### Calculated change in volume per atom and maximum gap near the Fermi level of tantalum-doped crystals

In the following table, 11 tantalum-doped crystals are compared by their change in volume per atom and maximum gap near the Fermi level, each value calculated with PBE in VASP 6.6.1.

| crystal | crystal structure | defect | change in volume (%) | max. gap near the Fermi level (eV) |
|---|---|---|---|---|
| Sr2TiPbO6 | P4mm | Ta-doped, cell of 40 atoms | 1.351 | 0.4 |
| HfWO5 | Pmma | Ta-doped, cell of 28 atoms | 1.528 | 0.8 |
| ZnSnO3 | R3c | Ta-doped, cell of 40 atoms | 0.930 | 1.2 |
| BaSn2PbO6 | I-42m | Ta-doped, cell of 30 atoms | 1.566 | 1.5 |
| ZrGeO4 | Pmn2_1 | Ta-doped, cell of 24 atoms | 0.407 | 1.5 |
| SrTiO3 | cubic perovskite | Ta-doped, cell of 40 atoms | 1.373 | 2.0 |
| Ba2SrTi3O9 | Cm | Ta-doped, cell of 30 atoms | -0.221 | 2.1 |
| CsLiTeO4 | I-4 | Ta-doped, cell of 28 atoms | 1.182 | 2.7 |
| Zr3GeO8 | I-42m | Ta-doped, cell of 24 atoms | -0.485 | 3.5 |
| HfO2 | P4_2/nmc | Ta-doped, cell of 24 atoms | -0.411 | 3.9 |
| SrCaW2O8 | I-4 | Ta-doped, cell of 24 atoms | -0.172 | 4.0 |

In most cases, a crystal with a larger maximum gap near the Fermi level has a smaller change in volume per atom. Against this trend, Ta-doped BaSn2PbO6 has a larger maximum gap near the Fermi level than Ta-doped Sr2TiPbO6 (1.5 eV and 0.4 eV), but a change in volume per atom that is larger, 1.566 % as opposed to 1.351 %.